All values in the table are calculated results: the work function and surface energy of 13 films with (100) faces, obtained with PBE in VASP.

| crystal | crystal structure | film | work function (eV) | surface energy (J/m²) |
|---|---|---|---|---|
| MgZnO2(100) | Cmmm | 3.9 Å | 5.499 | 2.70 |
| WSi2(100) | I4/mmm | 4.8 Å | 4.982 | 2.63 |
| Al2GaPtRu2(100) | Cmmm | 4.2 Å | 4.810 | 1.99 |
| SnP(100) | I4mm | 7.7 Å | 4.592 | 0.55 |
| HfPtSi2(100) | Pmn2_1 | 4.1 Å | 4.509 | 1.17 |
| WMoN2(100) | Imm2 | 5.7 Å | 4.431 | 1.75 |
| Al4CuRu(100) | P4/nmm | 4.1 Å | 4.374 | 1.30 |
| TaNbN2(100) | Amm2 | 13.3 Å | 4.187 | 2.99 |
| LaAl3Ag(100) | I4mm | 13.1 Å | 3.930 | 1.09 |
| CsO2(100) | I4/mmm | 8.9 Å | 3.495 | 0.18 |
| Zr4TiC5(100) | C2/m | 19.0 Å | 3.449 | 3.53 |
| Y2Sc2InN5(100) | C2/m | 4.8 Å | 3.177 | 2.64 |
| HfWO4(100) | Pmn2_1 | 7.6 Å | 2.912 | 1.36 |

The work function ranges from 2.912 eV for HfWO4(100) up to 5.499 eV for MgZnO2(100). For these crystals, the surface energy does not follow the work function in any obvious way. The work function is almost the same for CsO2(100) (3.495 eV) and Zr4TiC5(100) (3.449 eV), while the surface energy differs clearly: 0.18 J/m² against 3.53 J/m².